Calculated maximum atomic spin moment, maximum gap near the Fermi level and maximum shift of a host atom for point defects in crystals that contain aluminium

This brief covers 7 point defects in crystals that contain aluminium. The maximum atomic spin moment, maximum gap near the Fermi level and maximum shift of a host atom in the table come from my r2SCAN calculations in VASP.

```
crystal	crystal structure	defect	max. spin moment of an atom (μB)	max. gap near the Fermi level (eV)	max. shift of a host atom (Å)
BaAlBO3F2	P-62c	Ba vacancy, cell of 47 atoms	0.2	7.1	0.136
Li3AlGa2O6	C2/m	Li vacancy (site 2 of 2), cell of 35 atoms	0.1	5.2	0.074
Al4InN5	R-3m	N interstitial, cell of 41 atoms	0.2	2.5	0.724
AlGaB2N4	Amm2	N vacancy (next to 2 Al and 2 B), cell of 31 atoms	0.2	1.7	0.244
Al6P5N	P31m	N interstitial, cell of 37 atoms	0.3	0.9	0.622
Al5InAs5P	Cm	As vacancy (site 1 of 5), cell of 35 atoms	0.1	0.8	0.739
Al3AsPN	Imm2	As interstitial, cell of 31 atoms	0.3	0.5	1.119
```

Where the maximum shift of a host atom is larger, the maximum gap near the Fermi level is usually smaller. The Ba vacancy in BaAlBO3F2 and the Li vacancy in Li3AlGa2O6 do not fit the tendency. With 0.136 Å against 0.074 Å, the Ba vacancy in BaAlBO3F2 has the larger maximum shift of a host atom, while its maximum gap near the Fermi level of 7.1 eV is larger than the 5.2 eV of the Li vacancy in Li3AlGa2O6.